The table lists effective hole mass and band gap for 13 crystals of four elements, calculated with PBE in ABINIT 10.8.3. Structures were relaxed beforehand with PBEsol. The mean atomic mass requires no calculation, only the formula.

| crystal | hole mass (mₑ) | band gap (eV) | mean atomic mass (u) |
|---|---|---|---|
| YSc2GaN4 (C2/m) | 0.4 | 0.6 | 38 |
| AlAgAs2P2 (C2) | 0.6 | 1.0 | 58 |
| KAg2PS4 (I-42m) | 0.6 | 1.3 | 52 |
| YScGaN3 (P3m1) | 0.6 | 0.8 | 41 |
| RbLuAsI (R3m) | 0.8 | 2.0 | 116 |
| CaH12Br2O6 (P321) | 1.3 | 4.3 | 15 |
| Na6BrClO2 (Fm-3m) | 1.6 | 2.1 | 29 |
| Cs2LiGaCl6 (R-3m) | 1.7 | 3.1 | 56 |
| Cs2LiScCl6 (R-3m) | 1.7 | 3.9 | 53 |
| CsPbBrCl2 (Pmn2_1) | 1.7 | 3.1 | 98 |
| LuCuNCl (P3m1) | 2.0 | 1.6 | 72 |
| NaLiTa2O6 (R3) | 2.4 | 3.4 | 49 |
| Li2TaNbO6 (Amm2) | 3.2 | 3.4 | 38 |

The effective hole mass is largest for Li2TaNbO6 (3.2 mₑ) and smallest for YSc2GaN4 (0.4 mₑ). In most cases a crystal with a larger effective hole mass also has a larger band gap. The trend does not hold for LuCuNCl and CaH12Br2O6. LuCuNCl has the larger effective hole mass, 2.0 mₑ against 1.3 mₑ, but its band gap is smaller, 1.6 eV against 4.3 eV. For the 4 crystals that contain lithium, the effective hole mass averages 2.2 mₑ. The remaining crystals average 1.1 mₑ.

With PBE, calculated band gaps tend to be smaller than measured values.